For each of 10 crystals of space group P4mm, the table lists the maximum atomic spin moment, volume per atom and degree of spin polarisation near the Fermi level. These are computed values, obtained with PBE as implemented in VASP.

```
crystal	max. spin moment of an atom (μB)	volume per atom (Å³)	degree of spin polarisation (%)
SrCaFe2Bi4	2.75	27.55	45.13
Na2Mn2BiAs	3.69	23.37	22.99
Cd3CoAgAu3	1.51	18.15	47.57
Fe2Cu2SbAs	2.35	15.12	0.37
Ni3PdPt4	0.78	13.93	42.07
Al3CoPtRu	0.39	13.29	6.98
MnFe3Co2Pd2	3.51	12.92	47.77
Ga2Fe3Co3Ir2	2.94	12.62	33.51
Ga2Fe3Co3Rh2	2.98	12.52	38.40
Ta3Ru3N4	0.52	11.68	6.68
```

For this set of crystals, the volume per atom and the degree of spin polarisation near the Fermi level appear to vary independently of each other. No crystal in the table exceeds the volume per atom of SrCaFe2Bi4, which is 27.55 Å³, and none falls below that of Ta3Ru3N4, which is 11.68 Å³. Volumes from PBE are usually a little larger than measured ones, which makes the densities slightly too low.